# Summary of mean nearest-neighbour distance, work function and density of states near the Fermi level across films that contain tantalum

For 10 films that contain tantalum, the table lists mean nearest-neighbour distance, work function and density of states near the Fermi level. These are calculated values, obtained with PBE in VASP.

```
crystal         crystal structure                     film  mean nearest-neighbour distance (Å)  work function (eV)  DOS within 0.2 eV of the Fermi level (states/eV per atom)
Ta5Si2As3(100)                  –   9 Å, Si at the surface                               2.5672                 4.6                                                       0.68
TiTaSi2(11-20)               R-3m                    7.2 Å                               2.5133                 4.5                                                       0.79
Ta3W2C5(11-20)                  –    8 Å, W at the surface                               2.1304                 4.6                                                       0.60
TaSi2(100)                 I4/mmm                    9.8 Å                               2.6125                 4.6                                                       0.64
Ta3CN2(010)                  Amm2                    9.2 Å                               2.0576                 4.5                                                       0.48
Ti2TaN3(110)                    –   9 Å, Ta at the surface                               2.1007                 4.2                                                       0.48
TiTa(110)               CsCl type                   11.6 Å                               2.7384                 4.5                                                       1.83
TaV(100)                   P2_1/m                    5.5 Å                               2.5672                 3.7                                                       1.43
Ta2Mo(001)                   Fmmm                    6.8 Å                               2.7063                 4.7                                                       1.17
TiTa2(001)                      –  10 Å, Ti at the surface                               2.8106                 3.3                                                       1.39
```

If you compare two crystals, the one with the higher density of states near the Fermi level usually has the larger mean nearest-neighbour distance as well. Take TiTaSi2(11-20) and TaSi2(100), which do not fit: the density of states near the Fermi level of TiTaSi2(11-20) is higher (0.79 states/eV per atom, against 0.64 states/eV per atom for TaSi2(100)), whilst its mean nearest-neighbour distance is smaller (2.5133 Å, against 2.6125 Å). Comparing TaV(100) with Ta2Mo(001) turns up another exception. The density of states near the Fermi level of TaV(100) is higher at 1.43 states/eV per atom, against 1.17 states/eV per atom for Ta2Mo(001), whereas its mean nearest-neighbour distance is smaller, at 2.5672 Å against 2.7063 Å.